The values in the table were obtained from PBEsol calculations in VASP and cover the minimum direct gaps of 9 crystals that contain sulfur. Unlike the other columns, the mean atomic mass did not come from the calculations. It followed directly from the formula.

```
crystal,mean atomic mass (u),minimum direct gap (eV)
Hg2Pb4SeS5 (P3m1),122,0.335
MgCd2S3 (Immm),58,0.643
Zn6Te5S (P31m),89,1.061
NbInS4 (I-4),56,1.229
SrCuBiS3 (Cmcm),76,1.611
CuBS2 (I-42d),35,1.634
Y2Tl2S3O (Pm),87,1.825
Na4SnS4 (P-42_1c),38,2.064
Na2Li2SeS (R3m),28,2.602
```

A larger minimum direct gap tended to go with a lower mean atomic mass in this set. Against this tendency, Y2Tl2S3O had a larger minimum direct gap than NbInS4 (1.825 eV against 1.229 eV) but a mean atomic mass that was higher (87 u against 56 u). For SrCuBiS3 and CuBS2, the minimum direct gap was almost the same (1.611 eV and 1.634 eV), while the mean atomic mass was clearly different (76 u and 35 u).